## Table of volume per atom and maximum atomic spin moment for crystals of space group Pmmn

The table lists volume per atom and maximum atomic spin moment for 9 crystals of space group Pmmn. I calculated every value with PBEsol, running VASP.

| crystal | volume per atom (Å³) | max. spin moment of an atom (μB) |
|---|---|---|
| V2Se5 | 24.79 | 0.6 |
| CrFeTe2 | 19.16 | 2.9 |
| NiPd | 12.64 | 0.8 |
| CoPdSi2 | 12.50 | 0.4 |
| CaMnO2 | 12.08 | 4.4 |
| CoSi | 10.88 | 0.4 |
| FeNi3 | 10.57 | 2.7 |
| NaCoO2 | 9.55 | 0.6 |
| LiMnO2 | 8.97 | 3.4 |

Looking at volume per atom, V2Se5 comes out highest at 24.79 Å³ and LiMnO2 lowest at 8.97 Å³. The volume per atom and the maximum atomic spin moment don't seem to be related in any clear way here. On average, the volume per atom is 10.20 Å³ for the 3 crystals that contain oxygen and 15.09 Å³ for the others.